This table covers 18 crystals that contain gallium. The longitudinal speed of sound, elastic constant C13 and mean nearest-neighbour distance shown for each were calculated with SevenNet-l3i5, with SevenNet 0.13.0 as the code.

| crystal | structure | longitudinal speed of sound (km/s) | C13 (GPa) | mean nearest-neighbour distance (Å) |
|---|---|---|---|---|
| GaSbO4 | P3_121 | 2.966 | 13.2 | 1.86 |
| Ga2CO | P-6m2 | 6.489 | 119.8 | 2.05 |
| Sc2GaN3 | I4/mmm | 8.435 | 144.6 | 2.15 |
| AlGa2P3 | I-4m2 | 6.173 | 60.8 | 2.38 |
| GaInP2 | R3m | 4.925 | 31.8 | 2.43 |
| GaInP2 | P3m1 | 4.945 | 33.6 | 2.44 |
| AlGaIn2S6 | P-6m2 | 5.212 | 49.9 | 2.46 |
| Al3GaSb2P2 | P-4m2 | 5.044 | 45.5 | 2.49 |
| GaNi6Sn | P-6m2 | 5.153 | 123.8 | 2.53 |
| Ga2SbAs | P3m1 | 3.760 | 26.9 | 2.54 |
| Mg2GaNi3 | R-3m | 5.412 | 82.9 | 2.55 |
| Ga2Ru | P4/mmm | 4.960 | 104.9 | 2.55 |
| Ga2SbAs | P-4m2 | 3.895 | 36.4 | 2.56 |
| AlGaIn2Se6 | R3 | 3.732 | 39.6 | 2.61 |
| GaIn3Sb2As2 | R3m | 3.423 | 26.6 | 2.69 |
| GaInS2 | P4/mmm | 4.209 | 36.4 | 2.73 |
| GaCdBiTe | R3m | 2.876 | 24.0 | 2.78 |
| Ba6GaBiO2 | P4/mmm | 2.886 | 20.8 | 2.99 |

Looking at the longitudinal speed of sound, Sc2GaN3 comes out on top with 8.435 km/s, and GaCdBiTe comes last with 2.876 km/s. Broadly speaking, the crystals whose longitudinal speed of sound is higher are also the ones whose elastic constant C13 is higher. For GaInP2 (R3m) against AlGaIn2Se6 it works the other way: the higher longitudinal speed of sound belongs to GaInP2 (R3m) (4.925 km/s against 3.732 km/s), but the elastic constant C13 of GaInP2 (R3m) is lower (31.8 GPa against 39.6 GPa). AlGa2P3 is another exception: its longitudinal speed of sound is higher than that of GaNi6Sn (6.173 km/s against 5.153 km/s), yet its elastic constant C13 is lower (60.8 GPa against 123.8 GPa). For GaInP2 (R3m) the longitudinal speed of sound is 4.925 km/s and for Ga2Ru it is 4.960 km/s, which is nearly the same. The elastic constants C13 differ clearly, though, at 31.8 GPa and 104.9 GPa.